Quasiparticle mass enhancement, maximum lasting d-shell moment, maximum instantaneous d-shell moment and Sommerfeld coefficient of crystals of two elements

For 7 crystals of two elements, quasiparticle mass enhancement, maximum lasting d-shell moment, maximum instantaneous d-shell moment and Sommerfeld coefficient were computed using PBEsol+DMFT in w2dynamics, and the results are collected below. The crystal structures were relaxed beforehand with rVV10. DMFT describes the paramagnet at 600 K.

| crystal | structure | mass enhancement | max. lasting moment of a d shell (μB) | max. instantaneous moment of a d shell (μB) | Sommerfeld coefficient γ (mJ/(K²·mol of atoms)) |
|---|---|---|---|---|---|
| VTe2 | CdI2 type | 2.22 | 1.230 | 2.21 | 7.2 |
| VSe2 | CdI2 type | 1.64 | 0.659 | 1.95 | 4.1 |
| VS2 | P6_3mc | 1.43 | 0.428 | 1.84 | 3.1 |
| TiTe2 | R3m | 1.15 | 0.121 | 1.53 | 1.6 |
| MoSe3 | Cmcm | 1.10 | 0.184 | 1.81 | 1.4 |
| MoS2 | P6_3mc | 1.10 | 0.107 | 1.78 | 1.0 |
| MoS3 | Cmcm | 1.05 | 0.076 | 1.75 | 0.8 |

The maximum lasting d-shell moment mostly follows the maximum instantaneous d-shell moment: the larger the one, the larger the other, with some exceptions. Compare MoS2 with TiTe2. The maximum instantaneous d-shell moment of MoS2 is 1.78 μB, that of TiTe2 1.53 μB, and yet the maximum lasting d-shell moment of MoS2 (0.107 μB) is smaller than that of TiTe2 (0.121 μB). Between TiTe2 (1.53 μB) and VTe2 (2.21 μB) lies the whole spread of maximum instantaneous d-shell moment in this table.